### Densities of states near the Fermi level in crystals of three elements

The densities of states near the Fermi level shown here were calculated for 10 crystals of three elements with Quantum ESPRESSO at the PBEsol level. The geometries come from a prior relaxation with PBE. Mean atomic mass follows from the formula alone and is not a result of the calculations.

| crystal | structure | DOS within 0.2 eV of the Fermi level (states/eV per atom) | mean atomic mass (u) |
|---|---|---|---|
| CoBC | P-6m2 | 1.03 | 27.25 |
| TiAl3Ni2 | P-3m1 | 0.83 | 41.03 |
| Zr2VN3 | P-6m2 | 0.63 | 45.90 |
| TiMoN2 | P-6m2 | 0.60 | 42.96 |
| MgFeO3 | R-3 | 0.59 | 25.63 |
| SrRuO3 | I4/mcm | 0.51 | 47.34 |
| Al3Ru2W3 | Pmm2 | 0.47 | 104.33 |
| Al2CoRh | P4/mmm | 0.39 | 53.95 |
| Zr2HfN3 | I4/mmm | 0.32 | 67.16 |
| Si3Pb4C | P3m1 | 0.28 | 115.63 |

The density of states near the Fermi level ranges from 0.28 states/eV per atom for Si3Pb4C to 1.03 states/eV per atom for CoBC. Most crystals with a higher mean atomic mass have a lower density of states near the Fermi level, with some exceptions. TiAl3Ni2 and MgFeO3 go against this. TiAl3Ni2 has the higher mean atomic mass (41.03 u against 25.63 u), yet its density of states near the Fermi level, 0.83 states/eV per atom, is higher than that of MgFeO3, 0.59 states/eV per atom.